Let's start with the table. It has 11 point defects in crystals that contain tellurium, and the distance to the site's neighbours and change in volume per atom for each come from calculations with PET-OMat-S+D3(BJ) in UPET.

```
crystal     crystal structure                      defect  mean distance to neighbours (Å)  change in volume (%)
Zn2CdTe3                 P3m1                    16.7% As                             2.55                  −4.0
MgTe                 wurtzite                    6.25% Be                             2.48                  −2.5
CdTe                 wurtzite   S-doped, cell of 36 atoms                             2.59                  −1.7
BiSbTeSe2                  Cm   S-doped, cell of 30 atoms                             2.73                  −0.6
Ga4TeSe2S                P3m1  Zn-doped, cell of 32 atoms                             2.45                  −0.5
GaInTeSe                 P3m1  Si-doped, cell of 32 atoms                             2.61                  −0.4
Bi2TeI                   R-3m                    12.5% Br                             3.03                   0.1
ZrHfTeSeS2                 Pm  Sb-doped, cell of 24 atoms                             2.91                   0.2
Ga4TeSe3                 P3m1                     3.7% Cl                             2.60                   0.4
ZnCdTe2                  P3m1                    16.7% In                             2.94                   1.1
GaCuTeS            I2_12_12_1  Cl-doped, cell of 32 atoms                             2.75                   2.5
```

Now compare change in volume per atom with distance to the site's neighbours: crystals with a larger change in volume per atom mostly have a larger distance to the site's neighbours too. Not every crystal fits, though. Cl-doped GaCuTeS has a change in volume per atom of 2.5 % against 0.1 % for Bi2TeI with 12.5% Br, but its distance to the site's neighbours, at 2.75 Å, is smaller than the 3.03 Å of Bi2TeI with 12.5% Br. For distance to the site's neighbours, the two ends are Bi2TeI with 12.5% Br at 3.03 Å and Zn-doped Ga4TeSe2S at 2.45 Å.